Computed shear modulus and lattice parameter a of crystals with the antifluorite structure

Here we list shear modulus and lattice parameter a for 7 crystals with the antifluorite structure. The calculations used vdW-DF-cx and were run in SIESTA 5.4.2.

| crystal | shear modulus (GPa) | a (Å) |
|---|---|---|
| Mg2Pb | 25.73 | 6.89 |
| Rh2Bi | 28.56 | 6.20 |
| Mg2Sn | 29.63 | 6.80 |
| Mg2Ge | 43.60 | 6.43 |
| Rh2Sb | 45.60 | 6.03 |
| Mg2Si | 46.27 | 6.39 |
| Rh2P | 89.03 | 5.52 |

Rh2P has the highest shear modulus in the table, 89.03 GPa. Mg2Pb has the lowest shear modulus, 25.73 GPa. The table shows a trend. Where the lattice parameter a is larger, the shear modulus is mostly lower. The trend does not hold for Mg2Ge and Rh2Bi. Lattice parameter a: 6.43 Å for Mg2Ge, 6.20 Å for Rh2Bi. Shear modulus: 43.60 GPa for Mg2Ge, 28.56 GPa for Rh2Bi. So Mg2Ge has the larger lattice parameter a, but its shear modulus is higher. Of the crystals listed, 4 contain magnesium. On average their shear modulus is 36.31 GPa. The other crystals average 54.40 GPa. In the series Mg2Si 46.27 GPa, Mg2Ge 43.60 GPa, Mg2Sn 29.63 GPa, Mg2Pb 25.73 GPa, one element moves down its group. The shear modulus falls at each step.